### Fermi velocities of crystals of two elements

The table below lists Fermi velocities for 7 crystals of two elements, calculated with optB88-vdW in CP2K. Before these calculations, all crystal structures were relaxed with PBE. The average atomic mass column is taken from the chemical formula, not computed.

```json
[
  {"crystal": "TiS", "structure": "WC type", "mean Fermi velocity (×10⁵ m/s)": 2.2, "mean atomic mass (u)": 39.96},
  {"crystal": "VNi3", "structure": "I4/mmm", "mean Fermi velocity (×10⁵ m/s)": 2.7, "mean atomic mass (u)": 56.76},
  {"crystal": "RhRu2", "structure": "Immm", "mean Fermi velocity (×10⁵ m/s)": 4.8, "mean atomic mass (u)": 101.68},
  {"crystal": "ZrC", "structure": "rock salt", "mean Fermi velocity (×10⁵ m/s)": 5.6, "mean atomic mass (u)": 51.62},
  {"crystal": "IrRu2", "structure": "Immm", "mean Fermi velocity (×10⁵ m/s)": 5.8, "mean atomic mass (u)": 131.45},
  {"crystal": "TaSi2", "structure": "I4/mmm", "mean Fermi velocity (×10⁵ m/s)": 7.4, "mean atomic mass (u)": 79.04},
  {"crystal": "IrSn", "structure": "NiAs type", "mean Fermi velocity (×10⁵ m/s)": 7.7, "mean atomic mass (u)": 155.47}
]
```

The Fermi velocity of IrSn is the highest in the set (7.7 ×10⁵ m/s), and that of TiS is the lowest (2.2 ×10⁵ m/s). Mean atomic mass tends to follow Fermi velocity: the entries with a higher Fermi velocity mostly show a higher mean atomic mass. ZrC goes against this: its Fermi velocity is higher than that of VNi3 (5.6 ×10⁵ m/s against 2.7 ×10⁵ m/s), yet its mean atomic mass is lower (51.62 u against 56.76 u).